Band gaps across crystals that contain oxygen

The numbers in this table are calculated, not measured: band gaps for 10 crystals that contain oxygen, from r2SCAN+rVV10 runs in VASP. The crystal structures were relaxed beforehand with PBE+D3(BJ). The mean atomic mass doesn't depend on the calculations at all. It follows from the formula.

| crystal | structure | mean atomic mass (u) | band gap (eV) |
|---|---|---|---|
| Bi2Te2O | P4/nmm | 138 | 0.7 |
| CdPb3O4 | P4mm | 100 | 1.6 |
| CdSnO2 | P4/nmm | 66 | 1.1 |
| CdSnO2 | P2_1/m | 66 | 0.6 |
| CuSn2O3 | Cmm2 | 58 | 0.0 |
| SnSO | P-4m2 | 56 | 1.1 |
| ZrSO | P-4m2 | 46 | 1.7 |
| Ag2SO4 | Fddd | 45 | 1.5 |
| GeO2 | P4_2/nmc | 35 | 2.7 |
| SO2 | Pmc2_1 | 21 | 4.5 |

The band gap runs from 0.0 eV for CuSn2O3 up to 4.5 eV for SO2. In most cases the crystal with the higher mean atomic mass has the smaller band gap.

CdPb3O4 and CuSn2O3 don't fit this. The mean atomic mass of CdPb3O4 is higher (100 u vs. 58 u), but its band gap of 1.6 eV is larger than the 0.0 eV of CuSn2O3. On average, the band gap is 0.7 eV for the 4 crystals that contain tin and 2.1 eV for the others.